**Crystals of four elements: mean nearest-neighbour distance, band gap and density**

The table holds calculated mean nearest-neighbour distance, band gap and density. It covers 13 crystals of four elements. The method is r2SCAN, and the program is the unnamed code. Some crystals in this set exist only on paper. Calculations of this kind cannot tell which ones can be made.

\begin{tabular}{lrrrr}
\hline
crystal & structure & mean nearest-neighbour distance (Å) & band gap (eV) & density (g/cm³) \\
\hline
ZrHfTi2O8 & Pm & 1.895 & 3.2 & 3.7 \\
Cr2FeCoO6 & R3 & 1.945 & 0.8 & 5.5 \\
Sc2CdSnO6 & P-6m2 & 2.042 & 0.0 & 5.3 \\
TaWMo2N2 & P4mm & 2.165 & 0.0 & 13.3 \\
RuW2MoC4 & Pmm2 & 2.173 & 0.0 & 12.4 \\
K2HfPbO4 & P-3m1 & 2.306 & 0.0 & 5.9 \\
Ti2NiPdSi2 & P2\_1/m & 2.411 & 0.0 & 6.3 \\
Ti2NiIrSi2 & P2\_1/m & 2.418 & 0.0 & 8.1 \\
Au2HgSiSe4 & I-42m & 2.435 & 0.0 & 7.6 \\
Ti3TaSi6Ge2 & C2 & 2.552 & 0.0 & 6.1 \\
Zn2Cd2Te3Se & C2 & 2.594 & 1.3 & 5.6 \\
Hg6Te3SeS2 & P31m & 2.656 & 0.0 & 7.7 \\
LiAl2AgTe4 & I-4 & 2.669 & 2.4 & 4.6 \\
\hline
\end{tabular}

The mean nearest-neighbour distance ranges from 1.895 Å for ZrHfTi2O8 to 2.669 Å for LiAl2AgTe4. Sorting by density gives no clear order in mean nearest-neighbour distance.